Table of crystals that contain molybdenum with computed volume per atom, formation energy and density of states near the Fermi level

For 9 crystals that contain molybdenum, we calculated volume per atom, formation energy and density of states near the Fermi level with PBEsol as implemented in VASP 6.6.1, and the results are collected below.

| crystal | volume per atom (Å³) | formation energy (eV/atom) | DOS within 0.2 eV of the Fermi level (states/eV per atom) |
|---|---|---|---|
| WMoO4 (Cmmm) | 10.9 | -2.008 | 0.29 |
| CoCu2Mo (P4mm) | 12.1 | 0.143 | 0.73 |
| Cr5Mo3 (P4/mmm) | 12.8 | 0.079 | 0.70 |
| TiNb2MoC2 (Cm) | 13.1 | -0.523 | 0.51 |
| NbRu6Mo (P-6m2) | 14.0 | -0.083 | 1.24 |
| ZrTiMoSi6 (P2) | 14.4 | -0.616 | 0.27 |
| ZrVMo2Si4 (Pmm2) | 15.0 | -0.343 | 0.57 |
| Nb3Ru4Mo (Pmmm) | 15.2 | -0.071 | 1.21 |
| TaNbMo2 (C2/m) | 16.3 | -0.094 | 0.65 |

Of all entries, NbRu6Mo has the highest density of states near the Fermi level, at 1.24 states/eV per atom, and ZrTiMoSi6 the lowest, at 0.27 states/eV per atom. There is a clear tendency in the table for a higher formation energy to come with a higher density of states near the Fermi level. The tendency does not hold for CoCu2Mo compared with NbRu6Mo. Although the formation energy of CoCu2Mo is higher, at 0.143 eV/atom against -0.083 eV/atom, its density of states near the Fermi level of 0.73 states/eV per atom is lower than the 1.24 states/eV per atom of NbRu6Mo. Among the crystals that contain niobium, 4 in number, the mean density of states near the Fermi level is 0.90 states/eV per atom. For the other crystals it is 0.51 states/eV per atom.